# Calculated band gap, mean nearest-neighbour distance and formation energy, crystals that contain strontium

The band gap, mean nearest-neighbour distance and formation energy given here for 10 crystals that contain strontium came from PBE calculations run in GPAW 26.7.0.

```
crystal       structure  band gap (eV)  mean nearest-neighbour distance (Å)  formation energy (eV/atom)
Sr2HfTiO6         Fm-3m          2.507                                2.160                       −3.20
Sr3Ti2SnO9       P4/mmm          1.870                                2.140                       −2.80
SrNb2SnO6        P4/mmm          0.000                                2.191                       −2.37
CsSrICl2           P4mm          4.415                                3.107                       −2.17
SrTi2SnSe6       P4/mmm          0.000                                2.705                       −0.89
SrSi2            P4_332          0.000                                2.693                       −0.36
SrAl2Ga2         I4/mmm          0.000                                2.775                       −0.35
BaSrAl8            C2/m          0.000                                2.839                       −0.23
SrAg2       cubic Laves          0.000                                3.154                       −0.22
SrGa3        Cu3Au type          0.000                                3.206                       −0.20
```

Where the mean nearest-neighbour distance was larger, the formation energy was mostly higher too. An example that did not follow was CsSrICl2 against SrSi2. The mean nearest-neighbour distance was 3.107 Å for CsSrICl2 and 2.693 Å for SrSi2, yet the formation energy of CsSrICl2 (−2.17 eV/atom) was lower than that of SrSi2 (−0.36 eV/atom). The mean nearest-neighbour distance ranged from 2.140 Å for Sr3Ti2SnO9 to 3.206 Å for SrGa3. Measured band gaps are usually larger than those calculated with PBE.